Each of the 8 crystals of space group P3m1 in the table has its effective electron mass, minimum direct gap, effective hole mass and volume per atom listed, as calculated with PBEsol in VASP 6.6.1.

| crystal | electron mass (mₑ) | minimum direct gap (eV) | hole mass (mₑ) | volume per atom (Å³) |
|---|---|---|---|---|
| BaHfS3 | 0.78 | 1.629 | 0.813 | 24.43 |
| Sc2InN3 | 0.27 | 1.683 | 0.666 | 14.63 |
| Mg6TeSeS4 | 0.23 | 1.108 | 0.449 | 24.70 |
| Zn3Be3Se5S | 0.21 | 2.032 | 0.399 | 19.14 |
| Mg2Cd2TeSe3 | 0.11 | 0.894 | 0.397 | 28.81 |
| Zn5CdSe2S4 | 0.13 | 1.330 | 0.334 | 21.15 |
| ZnCd7Se8 | 0.06 | 0.531 | 0.168 | 27.51 |
| AlIn3AsP3 | 0.07 | 0.573 | 0.156 | 24.73 |

Mg2Cd2TeSe3 tops the table in volume per atom with 28.81 Å³, while Sc2InN3 comes last with 14.63 Å³. There is a tendency for the minimum direct gap to be smaller in crystals whose volume per atom is larger. An exception appears with BaHfS3 (volume per atom 24.43 Å³, minimum direct gap 1.629 eV) and Zn5CdSe2S4 (volume per atom 21.15 Å³, minimum direct gap 1.330 eV): the crystal with the larger volume per atom, BaHfS3, has the larger minimum direct gap.

Whether all of these crystals can be made is not something these calculations tell us, and some are known only on paper.